In this table, 6 point defects in crystals that contain chromium appear with their density of states near the Fermi level and maximum atomic spin moment. None of the numbers were measured. All were calculated with LDA in CP2K 2026.2. All structures were first relaxed with PBE, and these relaxed structures were used here.

| crystal | crystal structure | defect | DOS within 0.4 eV of the Fermi level (states/eV per atom) | max. spin moment of an atom (μB) |
|---|---|---|---|---|
| CrSb2 | Pnnm | Se-doped, cell of 24 atoms | 0.5 | 3.3 |
| Cr2TeSe | P-3m1 | Se-on-Te antisite, cell of 32 atoms | 0.5 | 4.2 |
| Cr5Te8 | P-3m1 | 10% V | 0.6 | 3.4 |
| TiCrN2 | P4/mmm | 25% Fe | 1.1 | 0.0 |
| CrNiTe2 | P-3m1 | 16.7% Sb | 1.4 | 0.0 |
| CrNiAs | P-62m | Pb-doped, cell of 27 atoms | 1.5 | 0.0 |

Across the table, a smaller maximum atomic spin moment is mostly found in crystals whose density of states near the Fermi level is higher. Not every pair follows this. Cr5Te8 with 10% V has a higher density of states near the Fermi level than Se-doped CrSb2, 0.6 states/eV per atom against 0.5 states/eV per atom, yet its maximum atomic spin moment is larger: 3.4 μB against 3.3 μB.